The work function and maximum atomic spin moment of films that contain germanium

Using PBEsol in SIESTA 5.4.2, we calculated the work function and maximum atomic spin moment of 14 films that contain germanium, and the results are collected in the table below.

```
crystal          crystal structure                     film  work function (eV)  max. spin moment of an atom (μB)
FeCo2Ge(110)               Heusler                    8.0 Å               4.616                               3.0
MnCoGe(11-20)             P6_3/mmc                    4.0 Å               4.580                               2.8
YMn2GeC(100)                  Cmcm                    7.4 Å               3.679                               2.7
LaFeGe3(100)                  I4mm                    4.3 Å               3.879                               2.3
SrFePdGe2(100)               I-4m2                    8.5 Å               3.584                               2.3
Mn2AlGaGe2(001)                  –  12 Å, Ga at the surface               4.766                               2.1
MnAlGe(001)                      –  12 Å, Al at the surface               4.515                               2.0
MgMn2AlGe2(001)                  –  12 Å, Mg at the surface               3.269                               1.9
Mn2AlInGe2(001)                  –  12 Å, In at the surface               4.479                               1.9
VGeO4(010)                    Cmmm                    9.7 Å               5.263                               1.1
Co3Ge2(11-20)                P-6m2                    7.7 Å               4.740                               1.0
VMo2Si5Ge(010)                  Cm                    9.0 Å               4.117                               0.9
LaCoAgGe2(100)               I-4m2                    6.3 Å               3.542                               0.5
BeCoNiGe(110)                F-43m                    3.9 Å               4.721                               0.0
```

Plotting the work function against the maximum atomic spin moment for these crystals would give a scatter with no clear trend. For maximum atomic spin moment, FeCo2Ge(110) sits at the upper end of the table with 3.0 μB and BeCoNiGe(110) at the lower end with 0.0 μB. If the table is split in two, the 3 crystals that contain iron average 2.5 μB in maximum atomic spin moment, while the remaining ones average 1.5 μB.